This table lists the band gaps of 13 crystals that contain rubidium, which I calculated with PBEsol+D3 in GPAW. I took the crystal structures as relaxed with r2SCAN and did not relax them again. The column with the mean atomic mass comes from the formulas, not from the calculations.

```
crystal      structure  mean atomic mass (u)  band gap (eV)
RbGa6Au4         P-6m2                 117.4           0.00
RbCd6Au4         P-6m2                 140.7           0.00
RbTl6Au4         P-6m2                 190.9           0.00
RbIn6Au4         P-6m2                 142.0           0.00
RbAl6Au4         P-6m2                  94.1           0.00
RbAgO           I4/mmm                  69.8           1.44
Rb2LaAgCl6       Fm-3m                  63.0           3.28
RbZn2BO3F2         R32                  34.8           3.46
Rb12IBr10Cl       C2/m                  82.8           3.63
RbZn2BCl2O3        R32                  38.4           3.79
Rb6Br5Cl          C2/m                  79.0           3.99
RbZn2BH2O3         R32                  30.8           4.12
RbSrCO3F         P-6m2                  36.0           4.19
```

The mean band gap comes to 0.00 eV over the 5 crystals that contain gold, and to 3.49 eV over all others. Crystals with a larger band gap mostly have a lower mean atomic mass. This does not hold for Rb6Br5Cl and RbZn2BO3F2: Rb6Br5Cl has the larger band gap of the two, 3.99 eV against 3.46 eV, and still the higher mean atomic mass, 79.0 u against 34.8 u.